Calculations with PBEsol in the unnamed code were carried out for 17 point defects in crystals that contain fluorine. The table gives the resulting change in volume per atom and maximum atomic spin moment.

<table>
<tr><th>crystal</th><th>crystal structure</th><th>defect</th><th>change in volume (%)</th><th>max. spin moment of an atom (μB)</th></tr>
<tr><td>MnF2</td><td>P4_2/mnm</td><td>Fe-doped, cell of 24 atoms</td><td>−1.045</td><td>4.10</td></tr>
<tr><td>MnNiF4</td><td>Cmmm</td><td>Bi-doped, cell of 24 atoms</td><td>8.697</td><td>4.10</td></tr>
<tr><td>CrF2</td><td>P2_1/c</td><td>Sb-doped, −1.2% biaxial strain in the (100) plane, cell of 36 atoms</td><td>4.236</td><td>3.02</td></tr>
<tr><td>CoF2</td><td>P4_2/mnm</td><td>Cu-doped, −1.6% biaxial strain in the (001) plane, cell of 24 atoms</td><td>0.176</td><td>2.60</td></tr>
<tr><td>MnNiF6</td><td>R-3</td><td>Ti-doped, cell of 32 atoms</td><td>2.460</td><td>2.59</td></tr>
<tr><td>CaF2</td><td>fluorite</td><td>Ni-doped, cell of 24 atoms</td><td>−3.086</td><td>1.72</td></tr>
<tr><td>ZrTiF6</td><td>Fm-3m</td><td>Sc-doped, cell of 32 atoms</td><td>−1.775</td><td>1.13</td></tr>
<tr><td>CuSnF6</td><td>P-1</td><td>Al-doped, cell of 32 atoms</td><td>−6.907</td><td>0.90</td></tr>
<tr><td>ZnF2</td><td>Pbcn</td><td>25% Cu</td><td>−0.546</td><td>0.72</td></tr>
<tr><td>CdF2</td><td>I4/mmm</td><td>2.5% O, −1.2% biaxial strain in the (001) plane</td><td>0.085</td><td>0.65</td></tr>
<tr><td>CsBe2BO3F2</td><td>R32</td><td>N-doped, cell of 36 atoms</td><td>0.522</td><td>0.40</td></tr>
<tr><td>CsAs4F13</td><td>I-4</td><td>S-doped, cell of 36 atoms</td><td>7.521</td><td>0.29</td></tr>
<tr><td>MgF2</td><td>P4_2/mnm</td><td>In-doped, cell of 24 atoms</td><td>6.739</td><td>0.16</td></tr>
<tr><td>RbKAs2F12</td><td>P-1</td><td>Si-doped, cell of 32 atoms</td><td>−0.739</td><td>0.15</td></tr>
<tr><td>NaLi4F5</td><td>I4/mmm</td><td>Cd-doped, cell of 50 atoms</td><td>6.150</td><td>0.14</td></tr>
<tr><td>ZnSnF6</td><td>R-3</td><td>Ga-doped, cell of 32 atoms</td><td>−3.870</td><td>0.09</td></tr>
<tr><td>Ba2CuO2F</td><td>R-3m</td><td>Mg-doped, cell of 42 atoms</td><td>0.664</td><td>0.04</td></tr>
</table>

Within this set, the maximum atomic spin moment shows no evident dependence on the change in volume per atom. Bi-doped MnNiF4 shows the largest change in volume per atom, 8.697 %, whereas Al-doped CuSnF6 shows the smallest, −6.907 %.